## Table of substitution energy and distance to the site's neighbours for point defects in crystals that contain oxygen

For 13 point defects in crystals that contain oxygen, the substitution energy and distance to the site's neighbours were calculated with MACE-MPA-0, using MACE, and are listed below.

| crystal | crystal structure | defect | substitution energy (eV) | mean distance to neighbours (Å) |
|---|---|---|---|---|
| SrSc2O4 | Cmcm | La-doped, cell of 42 atoms | −1.16 | 2.4826 |
| SrTiO3 | cubic perovskite | Ta-doped, cell of 35 atoms | 0.01 | 1.9937 |
| Zr3HfO8 | Amm2 | Ti-doped, cell of 24 atoms | 1.15 | 1.8923 |
| TiZn2O4 | P4_122 | Ga-doped, cell of 28 atoms | −0.29 | 1.9112 |
| ZnO | wurtzite | Ta-doped, cell of 36 atoms | 0.54 | 1.8974 |
| LaY2ScO6 | R3 | Ca-doped, cell of 30 atoms | 2.42 | 2.3575 |
| SiO2 | P3_121 | Ge-doped, cell of 27 atoms | 3.68 | 1.7478 |
| HfSi2SnO8 | I-4m2 | Ga-doped, cell of 36 atoms | 4.39 | 1.8204 |
| MgZnO2 | Pm | N-doped, cell of 32 atoms | 5.28 | 1.9927 |
| ScZnAlO4 | R3m | Si-doped, cell of 28 atoms | 1.85 | 1.7658 |
| In2Si2O7 | Fd-3m | Ge-doped, cell of 44 atoms | 2.89 | 1.9121 |
| ZrHfSi2O8 | I-4 | In-doped, cell of 24 atoms | 5.73 | 2.0469 |
| HfO2 | P4_2/nmc | Ta-doped, +0.5% biaxial strain in the (001) plane, cell of 24 atoms | 2.00 | 1.9427 |

La-doped SrSc2O4 shows the largest distance to the site's neighbours in the table, 2.4826 Å. The smallest distance to the site's neighbours, 1.7478 Å, belongs to Ge-doped SiO2. In this set, the distance to the site's neighbours does not follow the substitution energy in any clear way. For the 3 crystals that contain scandium, the mean distance to the site's neighbours is 2.2020 Å. The remaining entries average 1.9157 Å.